**Results for crystals of three elements: Fermi velocity and density**

The following table gives calculated values for 11 crystals of three elements: the Fermi velocity and density, obtained with PBEsol in VASP 6.6.1.

| crystal | mean Fermi velocity (×10⁵ m/s) | density (g/cm³) |
|---|---|---|
| Ag2HgBi (F-43m) | 7.709 | 12.0 |
| ZrRh2Sn (Heusler) | 2.911 | 10.3 |
| CaLiGa2 (F-43m) | 5.719 | 4.1 |
| Al2CoMo (P4/mmm) | 3.951 | 6.6 |
| Zn2HgSn (F-43m) | 11.318 | 9.2 |
| Ce2TeS (P4/mmm) | 1.000 | 6.9 |
| CoNi2Pd (P3m1) | 2.425 | 10.1 |
| ZnSnSe2 (P4/mmm) | 8.371 | 6.3 |
| CrAlCo2 (Heusler) | 1.269 | 7.3 |
| CuAgPt (P3m1) | 8.479 | 14.1 |
| LaMnGa2 (P4/mmm) | 2.971 | 7.4 |

No crystal in the table has a density above that of CuAgPt, which is 14.1 g/cm³, and none has one below that of CaLiGa2, which is 4.1 g/cm³. No clear connection between the density and the Fermi velocity can be read from this table.